## Results for sheets that contain tin: density of states near the Fermi level and work function

Listed below are 13 sheets that contain tin with their density of states near the Fermi level and work function. All values were computed with rev-vdW-DF2 using VASP.

| crystal | form | DOS within 0.2 eV of the Fermi level (states/eV per atom) | work function (eV) |
|---|---|---|---|
| TaSnSeS3 | 2 layers | 0.39 | 5.6 |
| W2Sn2Te7S | single layer | 0.46 | 4.9 |
| ReSnS4 | 2 layers | 0.42 | 3.5 |
| CoSnCl6 | single layer | 0.83 | 6.5 |
| NbSnS4 | 2 layers | 0.44 | 5.9 |
| ZrSnSe4 | 2 layers | 0.24 | 6.1 |
| In2SnSe4 | single layer | 0.27 | 5.5 |
| TiSn2Se6 | 2 layers | 0.27 | 5.9 |
| CuSnO2 | 2 layers | 0.27 | 4.7 |
| Ti2MoSn2Se10 | single layer | 0.52 | 5.6 |
| VSnSe4 | 2 layers | 0.44 | 5.6 |
| HfSnSe2S2 | 2 layers | 0.22 | 6.3 |
| TaSnSe4 | single layer | 0.44 | 5.6 |

Within this set, the work function does not follow the density of states near the Fermi level in any recognizable way. The highest density of states near the Fermi level in the table belongs to CoSnCl6 (0.83 states/eV per atom), the lowest to HfSnSe2S2 (0.22 states/eV per atom).